Take 8 crystals of three elements. Their effective hole mass and effective electron mass were worked out with PBEsol in VASP, and that is what the table shows.

| crystal | structure | hole mass (mₑ) | electron mass (mₑ) |
|---|---|---|---|
| CsRb3Se6 | Cm | 1.48 | 0.51 |
| Li4Cl3F | Pm-3m | 1.52 | 0.50 |
| SiGe3O8 | R-3 | 0.92 | 0.21 |
| Zn2TeSe | Pmc2_1 | 0.23 | 0.09 |
| V2Cd2O7 | C2/m | 1.97 | 1.45 |
| Hf2SiN4 | Cc | 2.36 | 1.30 |
| SiSn3O8 | Pmm2 | 1.66 | 0.21 |
| TaAgS3 | R3c | 1.01 | 0.41 |

If you run down the column, Hf2SiN4 has the largest effective hole mass at 2.36 mₑ, and Zn2TeSe has the smallest at 0.23 mₑ. There is a tendency here: where the effective hole mass is larger, the effective electron mass is usually larger too. The tendency does not hold for every pair. SiSn3O8 has the larger effective hole mass (1.66 mₑ against 1.48 mₑ for CsRb3Se6), yet its effective electron mass of 0.21 mₑ is smaller than that of CsRb3Se6, at 0.51 mₑ.